The table below lists the estimated Vickers hardness, Poisson's ratio, maximum zone-centre phonon frequency without LO shift and isotopically pure lattice thermal conductivity at 300 K of 6 crystals that contain gallium, calculated with PET-OMAD-S in UPET 0.3.1.

| crystal | structure | estimated Vickers hardness (GPa) | Poisson's ratio | max. phonon at Γ, no LO shift (cm⁻¹) | lattice thermal conductivity at 300 K, single isotopes (W/(m K)) |
|---|---|---|---|---|---|
| Al2Ga4Sb3P3 | P3m1 | 4.50 | 0.2875 | 411.9 | 11.96 |
| AlGa2In2As5 | R3m | 4.54 | 0.2824 | 354.1 | 12.93 |
| AlGa3Sb2As2 | Cmm2 | 4.90 | 0.2529 | 325.8 | 20.70 |
| AlGa2AsP2 | I-4m2 | 6.38 | 0.2625 | 427.0 | 25.23 |
| AlGa2As3 | I-4m2 | 5.55 | 0.2613 | 363.7 | 26.90 |
| Al2GaN3 | I-4m2 | 16.48 | 0.2593 | 758.8 | 115.11 |

The Poisson's ratio and the isotopically pure lattice thermal conductivity at 300 K tend to move in opposite directions: a higher Poisson's ratio usually comes with a lower isotopically pure lattice thermal conductivity at 300 K. Not every pair follows the pattern. For AlGa2As3 and AlGa3Sb2As2, the Poisson's ratios are 0.2613 and 0.2529, so AlGa2As3 has the higher Poisson's ratio, yet the isotopically pure lattice thermal conductivities at 300 K are 26.90 W/(m K) and 20.70 W/(m K), and the isotopically pure lattice thermal conductivity at 300 K of AlGa2As3 is the higher one. Among these crystals, Al2Ga4Sb3P3 has the highest Poisson's ratio, at 0.2875, and AlGa3Sb2As2 the lowest, at 0.2529.